# Computed density, band gap and volume per atom of crystals of space group Pm that contain sulfur

The table lists the density, band gap and volume per atom of 14 crystals of space group Pm that contain sulfur, which we calculate with r2SCAN+D3(BJ) in the unnamed plane-wave code.

```
crystal      density (g/cm³)  band gap (eV)  volume per atom (Å³)
Bi4Te2Se3S               7.4           1.14                 30.41
NbWSe2S2                 6.9           0.00                 20.02
PtSnSe2S2                6.7           0.95                 22.21
Ga2Bi2Te3S3              6.4           0.24                 26.81
Hf2TiWSe3S5              6.4           0.00                 21.40
TiPtSe2S2                6.3           0.66                 20.39
Th2Se3S3                 6.0           1.85                 27.52
TaNbMo2S8                5.4           0.00                 18.51
ZrTiSe5S                 5.3           0.33                 22.26
GaIn3Se3S                5.2           0.97                 27.40
Nb2SO3                   5.0           0.00                 14.85
Ga4Se3S                  4.8           1.59                 23.81
VMo3S8                   4.6           0.00                 17.76
Mg8TeSeS6                2.6           2.72                 23.89
```

Where the band gap is larger, the volume per atom is usually larger too. One exception involves PtSnSe2S2 and Ga2Bi2Te3S3. The band gap of PtSnSe2S2 is larger (0.95 eV against 0.24 eV), but its volume per atom is smaller (22.21 Å³ against 26.81 Å³). A similar exception appears for Mg8TeSeS6 and Bi4Te2Se3S: the band gap of Mg8TeSeS6 is larger than that of Bi4Te2Se3S (2.72 eV against 1.14 eV), but the volume per atom of Mg8TeSeS6 is smaller (23.89 Å³ against 30.41 Å³). Averaged over the 10 crystals that contain selenium, the band gap comes to 1.02 eV, against 0.06 eV for the rest.

Some of these crystals exist only on paper, and calculations like these do not reveal whether every one of them can be made.